Results for crystals of space group Fm-3m: bulk modulus and minimum optical phonon frequency

In this round I calculated bulk modulus and minimum optical phonon frequency for 11 crystals of space group Fm-3m using Quantum ESPRESSO with PBEsol, and I list the values here.

```
crystal     bulk modulus (GPa)  min. optical phonon at Γ (cm⁻¹)
Cs2NaScCl6                22.3                            34.28
AlRh7                    274.4                           123.23
Sr2TiPbO6                153.4                          −175.47
K2PtH6                    18.2                           113.17
Cs2LiAlH6                 28.1                            88.47
Sr2MgSO6                 150.0                           129.34
TiSnPb2O6                176.6                          −139.20
Ca2MgSO6                 159.7                          −156.42
K3Sb                      15.4                            63.88
Sr2VAlO6                 186.3                           104.15
V3W                      228.2                           207.54
```

As far as these results go, there is no clear link between minimum optical phonon frequency and bulk modulus.

Where a frequency in the phonon table is negative, it is really an imaginary frequency, and I read it as a sign that the structure is not stable in this form.